Density of states near the Fermi level, volume per atom and density in a set of crystals that contain carbon

The table below lists the density of states near the Fermi level, volume per atom and density of 18 crystals that contain carbon, all calculated with PW91 in SIESTA.

| crystal | structure | DOS within 0.2 eV of the Fermi level (states/eV per atom) | volume per atom (Å³) | density (g/cm³) |
|---|---|---|---|---|
| Na2Mg2SeC | Pmm2 | 0.07 | 22.72 | 2.3 |
| Li2YB2C | I4/mmm | 0.32 | 12.92 | 2.9 |
| TiC | rock salt | 0.15 | 10.23 | 4.9 |
| MoSiC2 | P3m1 | 0.46 | 11.83 | 5.2 |
| Ti4CN3 | P4/mmm | 0.40 | 9.77 | 5.2 |
| SiSn2C5 | R3m | 0.07 | 12.85 | 5.3 |
| YC2 | P6/mmm | 0.46 | 10.99 | 5.7 |
| Sc3PbC | Pm-3m | 0.52 | 18.99 | 6.2 |
| SnC | rock salt | 0.50 | 14.53 | 7.5 |
| HfTiC2 | R-3m | 0.15 | 11.48 | 9.1 |
| ZrHfC2 | R-3m | 0.15 | 12.86 | 9.5 |
| Hf2TiC2N | P-3m1 | 0.18 | 11.60 | 10.6 |
| Hf2TiCN2 | Imm2 | 0.32 | 11.44 | 10.8 |
| ZrHf2CN2 | Imm2 | 0.27 | 12.23 | 11.1 |
| TaAlWC | R3m | 0.75 | 14.33 | 11.7 |
| HfC | rock salt | 0.14 | 12.59 | 12.6 |
| HfTaC2 | R-3m | 0.28 | 11.87 | 13.4 |
| Hf2TaC2N | P-3m1 | 0.25 | 11.85 | 13.4 |

Although Ti4CN3 and SiSn2C5 are very close in density, at 5.2 g/cm³ and 5.3 g/cm³, their densities of states near the Fermi level of 0.40 states/eV per atom and 0.07 states/eV per atom are far apart. We looked for a link between the density and the density of states near the Fermi level, but in this table there is no clear one. We split the table into the 8 crystals that contain hafnium and the others. The mean density is 11.3 g/cm³ for the first group and 5.7 g/cm³ for the second.